**The minimum direct gaps of crystals of four elements from calculation**

Below are the minimum direct gaps of 14 crystals of four elements. They were calculated, not measured. The method was rSCAN, and the program was GPAW 26.7.0. Structures were not relaxed in this step. They had been relaxed beforehand with PBEsol. Unlike the other columns, the mean atomic mass is fixed by the formula.

| crystal | structure | mean atomic mass (u) | minimum direct gap (eV) |
|---|---|---|---|
| LaYSi2O7 | C2 | 36 | 5.410 |
| ZrSiGeO6 | P2 | 32 | 5.252 |
| Y2GaInO6 | R3 | 46 | 3.650 |
| Ba2TiSnO6 | Pmm2 | 54 | 3.247 |
| AlGaIn2O6 | P-6m2 | 42 | 2.748 |
| BaSrLi2H6 | P4/mmm | 24 | 2.481 |
| SiGeSn2O8 | Cmmm | 39 | 2.126 |
| Al2GaAsP2 | Imm2 | 43 | 1.896 |
| Al3Ga3AsP5 | P3m1 | 43 | 1.819 |
| AlGaAsP | R3m | 51 | 1.803 |
| ZnIn4CdO8 | F-43m | 55 | 1.720 |
| AlGaInP3 | P3m1 | 51 | 1.548 |
| GaInCu2S4 | I-4 | 55 | 0.827 |
| AlGaIn2Sb4 | Pmm2 | 102 | 0.522 |

LaYSi2O7 has the largest minimum direct gap of the table, 5.410 eV. AlGaIn2Sb4 has the smallest, 0.522 eV. Where the minimum direct gap is larger, the mean atomic mass is mostly lower. An exception appears with Ba2TiSnO6 and Al3Ga3AsP5. With 3.247 eV, Ba2TiSnO6 has the larger minimum direct gap, while Al3Ga3AsP5 has 1.819 eV. The mean atomic mass of Ba2TiSnO6, 54 u, is higher than the 43 u of Al3Ga3AsP5. A further counterexample is Y2GaInO6 compared with SiGeSn2O8. The minimum direct gap of Y2GaInO6 is 3.650 eV. The minimum direct gap of SiGeSn2O8 is 2.126 eV. Even so, the mean atomic mass of Y2GaInO6 is higher: 46 u for Y2GaInO6 against 39 u for SiGeSn2O8. Split the table into the 3 crystals that contain silicon and the others. The mean minimum direct gap is 4.263 eV in the first group. It is 2.024 eV in the second.